The following table gives calculated minimum direct gap and electron affinity for 7 sheets that contain arsenic. The calculations used r2SCAN+rVV10 as implemented in VASP. The calculations start from structures that had already been relaxed with PBE+D3(BJ).

| crystal | form | minimum direct gap (eV) | electron affinity (eV) |
|---|---|---|---|
| As2O3 | 2 layers | 4.059 | 2.439 |
| As2S3 | single layer | 2.518 | 3.764 |
| GeAsSe | 2 layers | 2.052 | 3.912 |
| SbAsI6 | 2 layers | 2.207 | 3.965 |
| As2Te3 | 3 layers | 0.600 | 4.300 |
| Bi2SbAsTe5Se | single layer | 0.915 | 4.474 |
| As2Se3 | 3 layers | 0.535 | 4.657 |

On the whole, the minimum direct gap falls as the electron affinity rises, though the trend admits exceptions. SbAsI6 has a larger electron affinity than GeAsSe (3.965 eV against 3.912 eV), yet its minimum direct gap is larger, at 2.207 eV against 2.052 eV. The mean minimum direct gap is 1.167 eV for the 3 crystals that contain selenium and 2.346 eV for all other crystals in the table.